# Table: maximum zone-centre phonon frequency without LO shift and band gap of crystals that contain hafnium

This table covers 12 crystals that contain hafnium. It shows maximum zone-centre phonon frequency without LO shift and band gap. These were computed with r2SCAN+rVV10, using the unnamed code.

| crystal | structure | max. phonon at Γ, no LO shift (cm⁻¹) | band gap (eV) |
|---|---|---|---|
| HfAl2PbO6 | P4/mmm | 867.53 | 2.5 |
| HfGe2SnO6 | P4/mmm | 832.20 | 1.8 |
| Lu2Hf2O7 | Fd-3m | 816.73 | 3.1 |
| HfTiPb2O6 | Pmm2 | 737.26 | 2.7 |
| Ba3HfTi2O9 | P4mm | 726.18 | 2.2 |
| HfPdSi | Pnma | 368.54 | 0.0 |
| ZrHf2TiS8 | P2/m | 344.37 | 0.8 |
| Hf3NbS8 | P-3m1 | 344.07 | 0.0 |
| HfSeS | P-3m1 | 324.15 | 0.6 |
| Zr2Hf3Se10 | P-3m1 | 268.03 | 0.7 |
| Zr3HfSe8 | P-3m1 | 259.88 | 0.6 |
| HfSe2 | P6_3/mmc | 236.32 | 0.2 |

Compare HfGe2SnO6 and Lu2Hf2O7. The maximum zone-centre phonon frequency without LO shift is almost equal (832.20 cm⁻¹, 816.73 cm⁻¹). The band gap is not (1.8 eV, 3.1 eV). Maximum zone-centre phonon frequency without LO shift and band gap tend to go together. Where the maximum zone-centre phonon frequency without LO shift is higher, the band gap is usually larger too. The tendency does not hold for HfPdSi and Zr2Hf3Se10. The maximum zone-centre phonon frequency without LO shift is 368.54 cm⁻¹ for HfPdSi and 268.03 cm⁻¹ for Zr2Hf3Se10. The band gap is 0.0 eV for HfPdSi and 0.7 eV for Zr2Hf3Se10, so smaller for HfPdSi. Split the table in two. The 5 crystals that contain oxygen have a mean band gap of 2.5 eV. The rest have a mean of 0.4 eV.